Longitudinal speed of sound and Young's modulus of crystals that contain zinc: calculated values

The table lists 13 crystals that contain zinc together with their longitudinal speed of sound and Young's modulus. All values were calculated with PBE+D3(BJ) in VASP.

```
crystal      structure  longitudinal speed of sound (km/s)  Young's modulus (GPa)
ZnSiN2            P3m1                                 8.0                 239.75
ZnSiN2             R3m                                 8.0                 236.78
ZnO          rock salt                                 6.3                 180.91
ZnO           wurtzite                                 5.8                 107.21
ZnO        zinc blende                                 5.8                 101.87
ZnSe         rock salt                                 4.5                 101.58
Zn3SeS2           C222                                 5.1                  99.33
ZnSe            P6_222                                 4.4                  87.41
ZnO           P4_2/mnm                                 5.6                  86.53
ZnSe       zinc blende                                 4.3                  71.64
ZnSe          wurtzite                                 4.3                  70.19
ZnCd2SnO4         Amm2                                 4.1                  61.88
ZnHgS2            P3m1                                 3.9                  56.32
```

Next we compare the longitudinal speed of sound with the Young's modulus. Crystals with a higher longitudinal speed of sound mostly have a higher Young's modulus as well. ZnO (P4_2/mnm) and ZnSe (rock salt) run against this tendency. Although ZnO (P4_2/mnm) has the higher longitudinal speed of sound (5.6 km/s, compared with 4.5 km/s for ZnSe (rock salt)), its Young's modulus of 86.53 GPa is lower than the 101.58 GPa of ZnSe (rock salt). Of all the crystals, ZnSiN2 (P3m1) has the highest Young's modulus, with 239.75 GPa. At the other end stands ZnHgS2, with 56.32 GPa.